**Maximum atomic spin moment and degree of spin polarisation near the Fermi level for a set of crystals of space group P4/mmm**

Table 1 lists the maximum atomic spin moment and degree of spin polarisation near the Fermi level of 19 crystals of space group P4/mmm, calculated at the PBEsol level with SIESTA 5.4.2. The crystal structures used here had previously been relaxed with PBE. The column of mean atomic masses follows from the composition alone and required no calculation.

\begin{tabular}{lrrr}
\hline
crystal & max. spin moment of an atom (μB) & mean atomic mass (u) & degree of spin polarisation (\%) \\
\hline
NbCo6Mo & 0.1 & 67.8 & 2.76 \\
NiMo & 0.1 & 77.3 & 8.01 \\
ZrTi2PbO6 & 0.1 & 49.0 & 10.07 \\
Al2CoCu & 0.3 & 44.1 & 1.45 \\
La2AlRuO6 & 0.5 & 50.2 & 20.22 \\
NbRuPb2O6 & 0.8 & 70.4 & 37.93 \\
RuSnPb2O6 & 0.9 & 73.0 & 5.11 \\
Ba2CrNiO6 & 0.9 & 48.1 & 18.73 \\
Ta4Co2WMo & 1.0 & 140.2 & 38.04 \\
Ba2VNiO6 & 1.1 & 48.0 & 73.45 \\
SrFeCO2 & 2.1 & 37.5 & 3.95 \\
Mg2VMnO6 & 2.7 & 25.0 & 34.48 \\
Ca2VMnO6 & 2.7 & 28.2 & 26.74 \\
Mn2ZnAl & 2.7 & 50.6 & 52.21 \\
Fe2Co2NiPt & 2.8 & 80.6 & 66.07 \\
Fe3Co2Ni & 2.8 & 57.3 & 71.27 \\
Fe4Co3Pt & 2.9 & 74.4 & 66.34 \\
La2TiFeO6 & 3.0 & 47.8 & 41.64 \\
Mn4Zn3Au & 3.8 & 76.6 & 33.62 \\
\hline
\end{tabular}

- Of all entries, Ba2VNiO6 has the highest degree of spin polarisation near the Fermi level (73.45 %) and Al2CoCu the lowest (1.45 %).
- Across the table, maximum atomic spin moment and degree of spin polarisation near the Fermi level broadly rise together.
- For Mn4Zn3Au and Ba2VNiO6, the trend does not hold: the maximum atomic spin moment is 3.8 μB for Mn4Zn3Au and 1.1 μB for Ba2VNiO6, whereas the degree of spin polarisation near the Fermi level is 33.62 % and 73.45 %, respectively, so the degree of spin polarisation near the Fermi level of Mn4Zn3Au is lower.
- Separating the 5 crystals that contain iron from the rest gives mean degrees of spin polarisation near the Fermi level of 49.85 % and 25.92 %, respectively.